For 8 crystals of 5 elements, the table gives the band gap, mean nearest-neighbour distance and formation energy as calculated in VASP 6.6.1 at the r2SCAN level.

| crystal | band gap (eV) | mean nearest-neighbour distance (Å) | formation energy (eV/atom) |
|---|---|---|---|
| ZnCu3SiSn3P8 (C2) | 0.0 | 2.31 | -0.112 |
| CuAgHgSnSe4 (Ama2) | 0.0 | 2.50 | -0.255 |
| In2CuAuTe2Se2 (C2) | 0.0 | 2.55 | -0.387 |
| KSrNbPO6 (F-43m) | 0.0 | 1.95 | -2.502 |
| AlGaIn2As3P (Cm) | 0.9 | 2.47 | -0.452 |
| V4AlGaBi2O16 (P1) | 2.2 | 1.81 | -2.312 |
| La2C2BrN4Cl (P-1) | 3.7 | 1.86 | -1.466 |
| CaMg4PbS6O24 (P-3) | 5.6 | 1.58 | -2.129 |

Compared pair by pair, the crystal whose formation energy is higher usually has the larger mean nearest-neighbour distance too. ZnCu3SiSn3P8 and In2CuAuTe2Se2 go against this tendency. ZnCu3SiSn3P8 has the higher formation energy (-0.112 eV/atom against -0.387 eV/atom), yet its mean nearest-neighbour distance is smaller: 2.31 Å against 2.55 Å. The mean formation energy is -2.314 eV/atom among the 3 crystals that contain oxygen and -0.534 eV/atom among the rest. Of all entries, ZnCu3SiSn3P8 has the highest formation energy (-0.112 eV/atom) and KSrNbPO6 the lowest formation energy (-2.502 eV/atom).